**Density and formation energy for a set of crystals that contain indium**

This table holds 9 crystals that contain indium. Each row gives the density and formation energy, calculated with PBE in VASP.

\begin{tabular}{lrr}
\hline
crystal & density (g/cm³) & formation energy (eV/atom) \\
\hline
La2GaInO6 (R-3) & 7.0 & -2.5679 \\
AlIn2BSb4 (P-4m2) & 5.2 & 0.1615 \\
InNi (WC type) & 8.6 & 0.0544 \\
AlGaIn2O4 (P-6m2) & 6.4 & -1.7723 \\
In3Te2S (P-3m1) & 6.2 & -0.3056 \\
InNi2BiSb2 (R3m) & 8.5 & -0.0891 \\
Ga2InP3 (Cmc2\_1) & 4.3 & -0.3450 \\
In5Sb3P2 (R3m) & 5.1 & -0.1147 \\
MgIn2SiO6 (P-6m2) & 5.3 & -1.9063 \\
\hline
\end{tabular}

The density ranges from 4.3 g/cm³ for Ga2InP3 to 8.6 g/cm³ for InNi. Compare the density with the formation energy. No clear trend links them in this set. A similar density does not mean a similar formation energy. AlIn2BSb4 has 5.2 g/cm³ and MgIn2SiO6 has 5.3 g/cm³, but the formation energy is 0.1615 eV/atom for AlIn2BSb4 and -1.9063 eV/atom for MgIn2SiO6.